**Table of electron affinity, minimum direct gap, surface energy and ionisation energy for films that contain nitrogen**

The following table gives electron affinity, minimum direct gap, surface energy and ionisation energy for 9 films that contain nitrogen, as calculated by Quantum ESPRESSO 7.5 at the PBEsol level.

| crystal | crystal structure | film | electron affinity (eV) | minimum direct gap (eV) | surface energy (J/m²) | ionisation energy (eV) |
|---|---|---|---|---|---|---|
| CaMgC2N4(010) | C2/m | 5.2 Å | 1.76 | 2.867 | 0.67 | 4.486 |
| Hf2N2O(101) | I4/mmm | 11.2 Å | 2.69 | 2.756 | 1.15 | 5.051 |
| AlBN2(010) | Cm | 5.4 Å | 2.98 | 2.295 | 1.64 | 5.134 |
| ZnGeN2(100) | Pna2_1 | 5.5 Å | 4.13 | 1.660 | 1.58 | 5.740 |
| NaLiAsPN4(100) | I-4 | 9.9 Å | 3.23 | 1.293 | 1.73 | 4.525 |
| CaScTlN2(11-20) | R3m | 3.4 Å | 2.08 | 1.101 | 1.16 | 3.074 |
| Ca2ZnN2(110) | I4/mmm | 10.0 Å | 2.65 | 1.089 | 0.66 | 3.604 |
| Li2SnN2(10-11) | P-3m1 | 10.0 Å | 2.27 | 0.790 | 1.44 | 3.048 |
| YScIn2N4(010) | C2/m | 6.7 Å | 3.78 | 0.305 | 2.00 | 4.084 |

In most cases, the larger the minimum direct gap, the higher the ionisation energy. CaMgC2N4(010) departs from the tendency relative to ZnGeN2(100): minimum direct gap 2.867 eV against 1.660 eV, ionisation energy 4.486 eV against 5.740 eV. Its ionisation energy is thus lower although its minimum direct gap is larger. Mean ionisation energy: 3.721 eV for the 3 crystals that contain calcium, 4.597 eV for the rest.